All values in the table below are results of calculations with PET-OMAD-S in UPET. They give the heat capacity at 300 K and mean nearest-neighbour distance of 6 crystals that contain molybdenum.

```
crystal     structure  isobaric heat capacity at 300 K (J/(K·mol of atoms))  mean nearest-neighbour distance (Å)
AgMo3      Cu3Au type                                                 24.17                               2.7906
TaMo3           Fm-3m                                                 23.50                               2.7381
NbMo2          I4/mmm                                                 23.38                               2.7269
TiMo        CsCl type                                                 23.76                               2.7074
RuMoSi   half-Heusler                                                 22.56                               2.4901
MoP           WC type                                                 21.33                               2.4386
```

The largest mean nearest-neighbour distance in the table belongs to AgMo3, with 2.7906 Å, and the smallest to MoP, with 2.4386 Å. The heat capacity at 300 K and the mean nearest-neighbour distance tend to rise together across the table. Of TiMo and TaMo3, it is TiMo that has the higher heat capacity at 300 K (23.76 J/(K·mol of atoms), against 23.50 J/(K·mol of atoms) for TaMo3). Its mean nearest-neighbour distance, however, is smaller: 2.7074 Å against 2.7381 Å.